The table lists volume per atom, band gap and density for 10 crystals of space group P1. I calculated every value with LDA, running the unnamed code.

```
crystal       volume per atom (Å³)  band gap (eV)  density (g/cm³)
Si3GeN4O2                     12.1          4.329            3.350
Si9Ge3N16                     10.8          4.063            3.832
Si2GeN4                       10.9          3.852            4.024
SiGe3N4O2                     13.0          3.434            4.252
Ba4Se3S5                      28.6          0.913            4.576
Ga4B2Sb3P3                    19.6          0.000            5.357
TeSe5                         24.4          0.151            5.936
Pd2As3P                       18.1          0.258            7.160
FeCoPdPtB4                     8.9          0.000           10.771
Nb2PtIrW2Mo2                  15.5          0.000           15.166
```

A mean band gap of 3.919 eV holds for the 4 crystals that contain germanium, compared with 0.220 eV for the others. On the whole, the band gap falls as the density rises in this table. Against this, Pd2As3P has a higher density than Ga4B2Sb3P3 (7.160 g/cm³ against 5.357 g/cm³), while its band gap is larger: 0.258 eV against 0.000 eV.

The band gaps here come from LDA, which usually gives smaller values than measurements do.